# Calculated refractive index, effective hole mass and static permittivity for crystals that contain silicon

Unnamed-code calculations at the r2SCAN+D3(BJ) level provide the refractive index, effective hole mass and static permittivity listed here for 8 crystals that contain silicon. Mean atomic masses in the table follow from the formulas and are not results of the calculations.

\begin{tabular}{lrrrr}
\hline
crystal & long-wavelength refractive index & hole mass (mₑ) & mean atomic mass (u) & static relative permittivity \\
\hline
HfSiS4 (I4\_1/amd) & 2.8 & 0.96 & 56 & 14 \\
Ba2SiGeN4 (I-4) & 2.4 & 1.03 & 54 & 19 \\
La2MgSiO6 (R-3) & 2.1 & 1.78 & 43 & 24 \\
Sr2SiGeN4 (I-4) & 2.2 & 1.31 & 41 & 14 \\
Ca2SiGeN4 (I-4) & 2.2 & 1.05 & 30 & 14 \\
Si7SnC8 (P3m1) & 2.6 & 0.61 & 26 & 10 \\
Si3GeO8 (C2/m) & 1.8 & 1.26 & 24 & 11 \\
SiCN2 (Pmn2\_1) & 2.3 & 0.58 & 17 & 8 \\
\hline
\end{tabular}

With 24, La2MgSiO6 has the highest static permittivity listed, while SiCN2 has the lowest at 8. Crystals with a higher static permittivity mostly have a higher mean atomic mass as well. Compared with HfSiS4, La2MgSiO6 has the higher static permittivity (24 against 14), yet its mean atomic mass, at 43 u against 56 u, is lower.